For 6 crystals that contain vanadium, the formation energy and density were calculated with r2SCAN, using VASP 6.6.1. The values are given in the table below.

\begin{tabular}{lrr}
\hline
crystal & formation energy (eV/atom) & density (g/cm³) \\
\hline
LiVO3 (R-3) & -2.57 & 3.6 \\
TaVS5 (I4mm) & -0.51 & 3.0 \\
Hf3VWC5 (R3m) & -0.78 & 12.3 \\
Hf6VSiC4 (P-6m2) & -0.83 & 11.3 \\
VIn3O6 (R3) & -2.03 & 6.7 \\
TaVCo6 (P-6m2) & -0.01 & 10.9 \\
\hline
\end{tabular}

The values of the formation energy and of the density show no evident relation to each other in this table. The lowest density is obtained for TaVS5, with 3.0 g/cm³, and the highest for Hf3VWC5, with 12.3 g/cm³.